## Band gap and effective electron mass of crystals that contain oxygen

Here we give the band gap and effective electron mass for 13 crystals that contain oxygen. These are calculated values, obtained with PBE in SIESTA. The atomic positions and cell shapes had already been relaxed with PBEsol, not with the method used for these calculations. The mean atomic mass depends only on the formula, so it is not a result of the calculations.

<table>
<tr><th>crystal</th><th>structure</th><th>mean atomic mass (u)</th><th>band gap (eV)</th><th>electron mass (mₑ)</th></tr>
<tr><td>LiLa4GaO8</td><td>C2/m</td><td>54</td><td>2.795</td><td>0.929</td></tr>
<tr><td>AgAuRe2O8</td><td>I-4</td><td>67</td><td>1.303</td><td>0.852</td></tr>
<tr><td>Ba3Ti2O7</td><td>Fmm2</td><td>52</td><td>2.133</td><td>0.837</td></tr>
<tr><td>In3BiO6</td><td>R3</td><td>65</td><td>1.798</td><td>0.828</td></tr>
<tr><td>LaLu2YO6</td><td>P4/mmm</td><td>67</td><td>1.101</td><td>0.690</td></tr>
<tr><td>BaHfAl2O6</td><td>R32</td><td>47</td><td>3.291</td><td>0.634</td></tr>
<tr><td>ScAlO3</td><td>P3m1</td><td>24</td><td>3.568</td><td>0.459</td></tr>
<tr><td>LuYO3</td><td>R3c</td><td>62</td><td>4.398</td><td>0.446</td></tr>
<tr><td>ZrHfGe2O8</td><td>Pmm2</td><td>45</td><td>1.019</td><td>0.442</td></tr>
<tr><td>ScInSiGeO7</td><td>P1</td><td>34</td><td>3.368</td><td>0.440</td></tr>
<tr><td>SrCa3Ti2Pb2O12</td><td>P-4</td><td>45</td><td>1.657</td><td>0.404</td></tr>
<tr><td>Al2Ga2GeO8</td><td>C2/m</td><td>30</td><td>2.959</td><td>0.337</td></tr>
<tr><td>ZnCdSi2O6</td><td>R3</td><td>33</td><td>3.057</td><td>0.310</td></tr>
</table>

In this set, a higher mean atomic mass generally comes with a larger effective electron mass, although the relation is not strict. SrCa3Ti2Pb2O12 goes against the trend when set beside ScAlO3. Its mean atomic mass is higher, 45 u against 24 u, while its effective electron mass is smaller, 0.404 mₑ against 0.459 mₑ. The same kind of exception appears for LaLu2YO6 and LiLa4GaO8. With 67 u, LaLu2YO6 has a higher mean atomic mass than LiLa4GaO8, which has 54 u. Even so, the effective electron mass of LaLu2YO6 (0.690 mₑ) is smaller than that of LiLa4GaO8 (0.929 mₑ). Mean effective electron mass: 0.406 mₑ for the 3 crystals that contain germanium, 0.639 mₑ for all others. LiLa4GaO8 has the largest effective electron mass in the set, at 0.929 mₑ, while the smallest effective electron mass belongs to ZnCdSi2O6, at 0.310 mₑ.